### Calculated transverse speed of sound, longitudinal speed of sound and mean nearest-neighbour distance of crystals of four elements

The table below contains 14 crystals of four elements, together with their transverse speed of sound, longitudinal speed of sound and mean nearest-neighbour distance as calculated in Quantum ESPRESSO 7.5 with PBE.

| crystal | structure | transverse speed of sound (km/s) | longitudinal speed of sound (km/s) | mean nearest-neighbour distance (Å) |
|---|---|---|---|---|
| Ca6Ge2SO | Fm-3m | 3.393 | 5.62 | 2.6236 |
| NaLaBiI | P4/mmm | 1.715 | 3.06 | 3.2913 |
| Sc2AlInO6 | R3 | 4.035 | 7.63 | 1.9955 |
| Zr4Co4BiSb3 | P-43m | 2.970 | 5.24 | 2.6441 |
| LaScAs2O8 | I-4m2 | 2.881 | 5.90 | 1.8374 |
| MgIn4CdO8 | F-43m | 2.838 | 5.60 | 2.1570 |
| Zr4Co4Bi3Sb | P-43m | 2.663 | 4.76 | 2.6669 |
| Ca6SiCO2 | Fm-3m | 4.405 | 7.04 | 2.5063 |
| ZrSnPb2O6 | P4/mmm | 3.056 | 5.55 | 2.2377 |
| Sr6BiSbN2 | Fm-3m | 2.691 | 4.27 | 2.8297 |
| SrTi2PbO6 | P4mm | 2.642 | 4.61 | 2.0250 |
| K4Ag2AsP | Amm2 | 1.772 | 3.24 | 2.9451 |
| MgZn2CdO4 | P3m1 | 2.557 | 5.56 | 2.0142 |
| SrMoGeO6 | P312 | 2.858 | 5.56 | 1.9933 |

The longitudinal speed of sound is highest for Sc2AlInO6, at 7.63 km/s, and lowest for NaLaBiI, at 3.06 km/s. On the whole, a higher longitudinal speed of sound goes together with a higher transverse speed of sound in this table. One exception concerns MgIn4CdO8 and Zr4Co4BiSb3. The longitudinal speed of sound is higher for MgIn4CdO8 (5.60 km/s) than for Zr4Co4BiSb3 (5.24 km/s), while the transverse speed of sound of MgIn4CdO8, at 2.838 km/s, is lower than that of Zr4Co4BiSb3, at 2.970 km/s. Averaged over the 9 crystals that contain oxygen, the longitudinal speed of sound is 5.90 km/s. For the remaining crystals the mean is 4.11 km/s.